# Mean nearest-neighbour distance, formation energy and band gap of crystals of space group P2_1: calculated values

Listed below are 8 crystals of space group P2_1 together with their mean nearest-neighbour distance, formation energy and band gap. These quantities were computed with r2SCAN, and the calculations were run in VASP. The mean atomic mass requires no calculation of the crystal, since it is fixed by the chemical formula.

```
crystal,mean nearest-neighbour distance (Å),mean atomic mass (u),formation energy (eV/atom),band gap (eV)
IrRuSiGe,2.382,98.50,-0.380,0.0
NiRuSiGe,2.396,65.12,-0.409,0.0
Ru2SiGe,2.413,75.71,-0.448,0.2
CoNiSi2,2.312,43.45,-0.457,0.0
Pd4Si3Ge,2.448,72.82,-0.484,0.0
SiGeAs2O,1.971,53.31,-0.598,1.2
SiGeP2O,1.917,35.73,-0.648,1.5
SiGeN2O,1.692,28.95,-1.281,4.4
```

In the series SiGeN2O 4.4 eV, SiGeP2O 1.5 eV, SiGeAs2O 1.2 eV, a single element is replaced by the next one down its group of the periodic table, and the band gap falls at each step. The formation energy and the band gap vary largely in opposite directions: a higher formation energy usually coincides with a smaller band gap. Ru2SiGe and Pd4Si3Ge do not follow the tendency. The formation energy is −0.448 eV/atom for Ru2SiGe and −0.484 eV/atom for Pd4Si3Ge, so higher for Ru2SiGe, while the band gap of Ru2SiGe (0.2 eV) is larger than that of Pd4Si3Ge (0.0 eV). Among the crystals in the table, 3 contain oxygen. Their mean band gap is 2.4 eV, compared with 0.0 eV for the remainder.